# The minimum direct gap and electron affinity of films that contain oxygen

What follows is a table of minimum direct gap and electron affinity for 10 films that contain oxygen, all of it calculated with PBEsol in GPAW 26.7.0. The structures themselves come from an earlier relaxation with PBE.

\begin{tabular}{lrrrr}
\hline
crystal & crystal structure & film & minimum direct gap (eV) & electron affinity (eV) \\
\hline
Ta2O5(010) & Pmmn & 13.1 Å & 1.80 & 4.9 \\
ZnO(10-10) & wurtzite & 11.4 Å & 0.85 & 5.1 \\
ZnSO4(100) & I-4 & 5.0 Å & 4.38 & 3.6 \\
CdO(110) & zinc blende & 7.3 Å & 0.67 & 5.1 \\
Cu2O(111) & Pn-3m & 10.0 Å & 0.51 & 4.0 \\
CaV2O6(010) & C2/m & 7.3 Å & 2.81 & 4.4 \\
LiNbO2(11-20) & P6\_3/mmc & 7.3 Å & 0.41 & 2.7 \\
ZrHfO4(010) & Pmmn & 3.6 Å & 3.70 & 2.6 \\
MgZnO2(11-20) & P3m1 & 9.9 Å & 1.95 & 3.9 \\
Bi2SeO2(101) & I4/mmm & 7.5 Å & 1.73 & 3.0 \\
\hline
\end{tabular}

I looked for a link between the minimum direct gap and the electron affinity in these crystals and did not find a clear one.